### Mean nearest-neighbour distance, formation energy and bulk modulus of crystals of space group P-62c

For 10 crystals of space group P-62c, the mean nearest-neighbour distance, formation energy and bulk modulus were calculated at the PBEsol level using the unnamed plane-wave code. The results are collected in the following table.

```
crystal,mean nearest-neighbour distance (Å),formation energy (eV/atom),bulk modulus (GPa)
BaAlBO3F2,1.73,-3.22,76.55
BaGaBO3F2,1.77,-2.85,75.11
BaScBO3F2,1.80,-3.34,68.23
BaInBO3F2,1.84,-2.71,68.44
Ta2NbN3,2.07,-1.34,319.29
Ta2NbC3,2.15,-0.12,269.90
Ta2NbP3,2.42,-0.43,166.00
Mo3AsP2,2.45,-0.59,225.01
Mo3As2P,2.49,-0.43,212.96
Ca3Ag3AsP2,2.73,-0.81,75.17
```

In general, the larger the mean nearest-neighbour distance, the higher the formation energy, although the trend is not strict. The trend does not hold for every pair. Ca3Ag3AsP2 has the larger mean nearest-neighbour distance (2.73 Å against 2.15 Å), yet its formation energy is lower than that of Ta2NbC3 (-0.81 eV/atom against -0.12 eV/atom). Of all entries, Ca3Ag3AsP2 has the largest mean nearest-neighbour distance (2.73 Å) and BaAlBO3F2 the smallest (1.73 Å).